### Calculated formation energy, density and volume per atom for crystals that contain copper

We use UPET with PET-OMAD-S to calculate the formation energy, density and volume per atom of 9 crystals that contain copper. The table shows the results. The formula of each crystal fixes its mean atomic mass, so this column is not a result of the calculations.

```
crystal,structure,mean atomic mass (u),formation energy (eV/atom),density (g/cm³),volume per atom (Å³)
Sr2CuCBr,P4/mmm,66,-0.52,4.937,22.2
Mg3Cu3Ag2,C222,60,-0.06,6.519,15.3
Cu5PdAs2P2,Fmm2,64,0.06,6.540,16.1
Cu5Sn,R32,73,0.01,9.309,13.0
TiTaCu6,Pmm2,76,-0.03,10.005,12.7
CuRh,Pmmn,83,0.06,10.974,12.6
CuRu,CsCl type,82,0.48,11.009,12.4
Cu2AgPt,Pmm2,108,0.00,13.054,13.7
CuAu2Sn,P4mm,144,-0.03,13.901,17.2
```

At 22.2 Å³, the volume per atom of Sr2CuCBr is the largest volume per atom in the table. The smallest volume per atom belongs to CuRu, with 12.4 Å³. Crystals with a larger volume per atom tend to have a lower formation energy. Compared with TiTaCu6, Cu5PdAs2P2 goes against the trend. It has a larger volume per atom, 16.1 Å³ instead of 12.7 Å³, and still its formation energy of 0.06 eV/atom is higher than the -0.03 eV/atom of TiTaCu6.